The table lists the work function and density of states near the Fermi level of 9 films with (10-10) faces, calculated with PBE in CP2K. All crystal structures were relaxed beforehand with LDA.

```json
[
  {"crystal": "Ag2F(10-10)", "crystal structure": "CdI2 type", "film": "12.5 Å", "work function (eV)": 4.965, "DOS within 0.2 eV of the Fermi level (states/eV per atom)": 0.1},
  {"crystal": "AgAuSn2(10-10)", "crystal structure": "P-3m1", "film": "3.7 Å", "work function (eV)": 4.298, "DOS within 0.2 eV of the Fermi level (states/eV per atom)": 0.5},
  {"crystal": "TiMoN2(10-10)", "crystal structure": "P-3m1", "film": "7.3 Å", "work function (eV)": 4.146, "DOS within 0.2 eV of the Fermi level (states/eV per atom)": 0.6},
  {"crystal": "GeSn(10-10)", "crystal structure": "NiAs type", "film": "10.1 Å", "work function (eV)": 4.133, "DOS within 0.2 eV of the Fermi level (states/eV per atom)": 0.4},
  {"crystal": "TiS(10-10)", "crystal structure": "NiAs type", "film": "11.0 Å", "work function (eV)": 3.969, "DOS within 0.2 eV of the Fermi level (states/eV per atom)": 0.8},
  {"crystal": "Hf3CN2(10-10)", "crystal structure": "P-3m1", "film": "8.3 Å", "work function (eV)": 3.864, "DOS within 0.2 eV of the Fermi level (states/eV per atom)": 0.3},
  {"crystal": "Zr2HfN3(10-10)", "crystal structure": "P-3m1", "film": "5.5 Å", "work function (eV)": 3.779, "DOS within 0.2 eV of the Fermi level (states/eV per atom)": 0.5},
  {"crystal": "NbN(10-10)", "crystal structure": "NiAs type", "film": "10.2 Å", "work function (eV)": 3.563, "DOS within 0.2 eV of the Fermi level (states/eV per atom)": 0.5},
  {"crystal": "Nb2CN(10-10)", "crystal structure": "R-3m", "film": "3.6 Å", "work function (eV)": 3.497, "DOS within 0.2 eV of the Fermi level (states/eV per atom)": 0.5}
]
```

With 0.8 states/eV per atom, the density of states near the Fermi level of TiS(10-10) is the highest in the set. With 0.1 states/eV per atom, that of Ag2F(10-10) is the lowest. The data give no indication of a systematic dependence of the density of states near the Fermi level on the work function.